## Table of electron affinity, ionisation energy and minimum direct gap for films that contain tin

The table below gives the electron affinity, ionisation energy and minimum direct gap of 11 films that contain tin, as calculated with r2SCAN in VASP. The calculations were done on structures that had previously been relaxed with PBEsol.

```
crystal             crystal structure                     film  electron affinity (eV)  ionisation energy (eV)  minimum direct gap (eV)
PbSnS2(110)                    P4/mmm                    8.7 Å                   3.445                   3.766                     0.34
GeSnTeS(11-20)                    R3m                    6.2 Å                   4.091                   4.549                     0.49
Mg10Zn3Sn2O15(100)                  –  13 Å, Sn at the surface                   4.314                   5.408                     1.38
SiSn(11-20)                      P3m1          8.5 Å, H-capped                   3.315                   4.751                     1.44
Si3Ge2Sn(11-20)                  P3m1          6.0 Å, H-capped                   3.158                   4.865                     1.71
MgSnO2(010)                    P2_1/m                    5.3 Å                   2.935                   4.657                     1.78
Ge3Sn(010)                     P2_1/m          6.2 Å, H-capped                   3.152                   5.140                     2.15
SnO2(100)                      rutile                   11.9 Å                   6.380                   8.450                     2.15
SiGe4Sn(11-20)                   P3m1          4.1 Å, H-capped                   2.967                   5.102                     2.28
Cs2SnBrCl5(100)                  I4mm                   14.8 Å                   4.527                   7.338                     2.81
MoSnO4(110)                    I4_1md                    4.7 Å                   3.849                   6.882                     3.12
```

A tendency can be seen for the minimum direct gap to be larger where the ionisation energy is higher. Against this tendency, Mg10Zn3Sn2O15(100) has a higher ionisation energy than MgSnO2(010) (5.408 eV against 4.657 eV) and still a smaller minimum direct gap (1.38 eV against 1.78 eV).